For 11 crystals of space group I4mm, the shear modulus and Debye temperature were calculated with PET-OMAD-S in UPET 0.3.1. The results are given in the following table.

| crystal | shear modulus (GPa) | elastic Debye temperature (K) |
|---|---|---|
| HfTiNbC3 | 168 | 643 |
| TiTaNbC3 | 162 | 627 |
| VSiGe | 115 | 593 |
| TiTaWC3 | 159 | 555 |
| ZrTiMoN3 | 91 | 537 |
| TaNbWC3 | 144 | 506 |
| Zr3Hf3WN7 | 127 | 494 |
| LaIrSi3 | 54 | 336 |
| CuAgRu | 58 | 321 |
| Pd2Pt2SiGe3 | 42 | 259 |
| SrMg2InSn | 22 | 242 |

The data indicate that Debye temperature and shear modulus tend to increase together. A higher Debye temperature is mostly accompanied by a higher shear modulus. This does not hold for VSiGe and TaNbWC3. The Debye temperature is 593 K for VSiGe and 506 K for TaNbWC3, whereas the shear modulus is 115 GPa for VSiGe and 144 GPa for TaNbWC3, so that the shear modulus of VSiGe is lower.

The comparison of ZrTiMoN3 with Zr3Hf3WN7 also runs counter to the tendency, since ZrTiMoN3 has a higher Debye temperature than Zr3Hf3WN7, 537 K against 494 K, but its shear modulus of 91 GPa is lower than the 127 GPa found for Zr3Hf3WN7. Averaged over the 4 crystals that contain titanium, the Debye temperature is 590 K. For the others, the average is 393 K. At 643 K, the Debye temperature of HfTiNbC3 is the highest in this set. That of SrMg2InSn, at 242 K, is the lowest.